# Table of volume per atom, formation energy and maximum zone-centre phonon frequency without LO shift for crystals that contain tellurium

For 7 crystals that contain tellurium we computed the volume per atom, formation energy and maximum zone-centre phonon frequency without LO shift with LDA in VASP, and the results are collected in the table.

```
crystal             volume per atom (Å³)  formation energy (eV/atom)  max. phonon at Γ, no LO shift (cm⁻¹)
Li5AlTeN2 (P4/mmm)                  14.4                       -0.74                                 827.7
MgZn2Te3 (Imm2)                     28.8                       -0.53                                 268.4
ZnCd2Hg3Te6 (Cm)                    32.3                       -0.24                                 184.0
HgZnTe2 (R3m)                       30.3                       -0.24                                 180.2
ZnHg2Te3 (Imm2)                     31.3                       -0.22                                 183.7
ZnHg3Te4 (P-4m2)                    31.9                       -0.19                                 176.7
SnSb2Te4 (R-3m)                     30.8                       -0.17                                 165.6
```

Among these crystals, SnSb2Te4 has the lowest maximum zone-centre phonon frequency without LO shift, 165.6 cm⁻¹, while Li5AlTeN2 has the highest maximum zone-centre phonon frequency without LO shift, 827.7 cm⁻¹. Crystals with a higher maximum zone-centre phonon frequency without LO shift tend to have a lower formation energy, though this is not a strict rule.

The tendency does not hold for ZnHg2Te3 and HgZnTe2. The maximum zone-centre phonon frequency without LO shift of ZnHg2Te3 is higher, 183.7 cm⁻¹ compared with 180.2 cm⁻¹, but its formation energy, -0.22 eV/atom, is higher than that of HgZnTe2, -0.24 eV/atom. If we split the table into the 4 crystals that contain mercury and the rest, the mean maximum zone-centre phonon frequency without LO shift comes out at 181.1 cm⁻¹ and 420.6 cm⁻¹ respectively.